A table of band gap, volume per atom and effective electron mass for crystals that contain rubidium

Here we have 14 crystals that contain rubidium, and for each one the table lists the band gap, volume per atom and effective electron mass, all calculated with r2SCAN in the unnamed plane-wave code.

| crystal | structure | band gap (eV) | volume per atom (Å³) | electron mass (mₑ) |
|---|---|---|---|---|
| RbLuTi2O6 | Amm2 | 2.80 | 12.1 | 2.1 |
| RbLiTaNbO6 | R3m | 3.02 | 12.9 | 0.9 |
| RbK2Nb3O9 | P3m1 | 2.84 | 13.2 | 0.9 |
| RbAsF6 | R-3 | 6.65 | 15.0 | 0.9 |
| Rb2PbO3 | Cmcm | 1.84 | 20.4 | 0.5 |
| Rb5KF6 | C2/m | 6.44 | 21.8 | 0.5 |
| RbO | Immm | 2.26 | 22.1 | 0.7 |
| RbKSn2O3 | R-3m | 1.41 | 22.4 | 0.3 |
| Cs3RbF4 | Pm-3m | 6.00 | 26.1 | 0.4 |
| Rb3Cr2Cl9 | P6_3/mmc | 2.44 | 27.1 | 2.3 |
| Rb3W2Cl9 | P6_3/mmc | 1.39 | 27.5 | 7.6 |
| Cs3Rb2Ca2As3 | Imm2 | 0.64 | 38.2 | 0.2 |
| RbBiTe2 | P6_3/mmc | 1.33 | 39.2 | 0.2 |
| RbCa2AsSe | I-4m2 | 0.67 | 40.6 | 0.3 |

Nothing in the table has a volume per atom above that of RbCa2AsSe, 40.6 Å³, or below that of RbLuTi2O6, 12.1 Å³. Most of the time, the crystal with the larger volume per atom is the one with the smaller band gap. Take Rb5KF6 and RbLuTi2O6, though. The volume per atom of Rb5KF6 is larger, 21.8 Å³ to 12.1 Å³, but its band gap, at 6.44 eV, is larger than the 2.80 eV of RbLuTi2O6. If you put Cs3RbF4 next to Rb2PbO3, you see the tendency fail again. The volume per atom of Cs3RbF4 is larger (26.1 Å³ against 20.4 Å³), but its band gap (6.00 eV) is larger than that of Rb2PbO3 (1.84 eV). Look at Rb5KF6 and RbO. Their volume per atom is nearly the same (21.8 Å³, 22.1 Å³), but the band gap is not: 6.44 eV for Rb5KF6, 2.26 eV for RbO. Whether all of these crystals can be made is not something these calculations show, and some are known only on paper.